This table holds the density and lattice parameter c of 8 crystals of space group I4/mcm that contain fluorine, calculated with SevenNet-0 in SevenNet.

| crystal | density (g/cm³) | c (Å) |
|---|---|---|
| ZnCuF4 | 5.093 | 10.101 |
| KAgF3 | 4.010 | 8.775 |
| KTlF4 | 5.344 | 12.431 |
| CdCuF4 | 5.398 | 10.435 |
| CsAgF3 | 5.196 | 8.793 |
| KGaF4 | 3.251 | 11.892 |
| KAuF4 | 4.643 | 11.580 |
| CsPbF3 | 5.706 | 9.871 |

In this set, knowing the density of a crystal tells me little about its lattice parameter c. Among the entries, 4 crystals contain potassium. Their mean lattice parameter c is 11.169 Å, while the others average 9.800 Å. The lattice parameter c ranges from 8.775 Å for KAgF3 to 12.431 Å for KTlF4.